Computed formation energy and mean nearest-neighbour distance, crystals of four elements

Below are formation energy and mean nearest-neighbour distance of 11 crystals of four elements. All values come from LDA calculations run in SIESTA.

```
crystal             formation energy (eV/atom)  mean nearest-neighbour distance (Å)
PbAs2Te2S2 (R3m)                         -0.09                               2.8211
Al2CuGeTe5 (P3m1)                        -0.21                               2.7446
InCuAgPd3 (P3m1)                         -0.26                               2.6253
Zr3Ti3Al2Ni (Amm2)                       -0.29                               2.6421
CoPtRu2Si4 (Pm)                          -0.65                               2.3484
TaWTe2S2 (Pm)                            -0.68                               2.5230
CoPdPt2Si4 (Pm)                          -0.70                               2.3433
YAl3B2N6 (Cm)                            -1.37                               1.6839
SrAsNO2 (P4/mmm)                         -1.60                               2.0693
Mg2Zn5CdO8 (Cm)                          -2.00                               1.9581
Hf2TiVO8 (Imm2)                          -3.52                               1.9335
```

In most cases a higher formation energy comes with a larger mean nearest-neighbour distance. The comparison between YAl3B2N6 and Mg2Zn5CdO8 breaks the pattern. The formation energy is -1.37 eV/atom for YAl3B2N6 and -2.00 eV/atom for Mg2Zn5CdO8, but the mean nearest-neighbour distance of YAl3B2N6, 1.6839 Å, is smaller than the 1.9581 Å found for Mg2Zn5CdO8. The mean nearest-neighbour distance spans 1.6839 Å (YAl3B2N6) to 2.8211 Å (PbAs2Te2S2).